The table lists Young's modulus, density, mean nearest-neighbour distance and Debye temperature for 17 crystals that contain selenium, calculated with PET-OMat-S in UPET 0.3.1.

| crystal | Young's modulus (GPa) | density (g/cm³) | mean nearest-neighbour distance (Å) | elastic Debye temperature (K) |
|---|---|---|---|---|
| BeCdSeS (Cm) | 72.79 | 4.5 | 2.266 | 298.2 |
| Al2GaInSe2S4 (Pm) | 31.83 | 3.4 | 2.354 | 214.4 |
| Ga4Ag2As2SeS3 (C2) | 65.45 | 4.8 | 2.426 | 264.5 |
| VGaCu2Se4 (I-4) | 52.09 | 5.2 | 2.437 | 227.9 |
| ZnSe (zinc blende) | 71.30 | 5.1 | 2.485 | 270.4 |
| Zn3PbTe2SeS (Cm) | 35.13 | 5.7 | 2.536 | 167.2 |
| Cd12Te2SeS9 (P31m) | 43.13 | 4.9 | 2.596 | 199.6 |
| MgSe (zinc blende) | 41.78 | 3.2 | 2.598 | 246.5 |
| Zn5HgTe4Se2 (P3m1) | 52.15 | 5.8 | 2.602 | 202.6 |
| Cd6TeSe2S3 (P31m) | 40.94 | 5.0 | 2.618 | 188.9 |
| PtSn3Se8 (R-3m) | 46.53 | 6.0 | 2.628 | 193.4 |
| Mg2Hg2TeSe3 (R3m) | 36.06 | 5.5 | 2.655 | 166.4 |
| Hg4TeSeS2 (Pmm2) | 31.48 | 7.4 | 2.664 | 134.4 |
| ZnCd3PbTe4Se (C222) | 20.89 | 5.6 | 2.772 | 118.5 |
| HgAsSe2 (R-3m) | 33.10 | 7.5 | 2.826 | 146.7 |
| Y4Se3 (R-3m) | 81.67 | 5.4 | 2.872 | 270.9 |
| Pb4Te2SeS (P2/m) | 55.51 | 7.8 | 3.120 | 174.4 |

The highest Debye temperature in the table belongs to BeCdSeS (298.2 K), the lowest Debye temperature to ZnCd3PbTe4Se (118.5 K). A higher Debye temperature mostly goes with a higher Young's modulus in this set. An exception is Al2GaInSe2S4: its Debye temperature is higher than that of Pb4Te2SeS (214.4 K against 174.4 K), but its Young's modulus is lower (31.83 GPa against 55.51 GPa). Whether each of these crystals can be synthesized is not established by these calculations, and some are known only as hypothetical structures.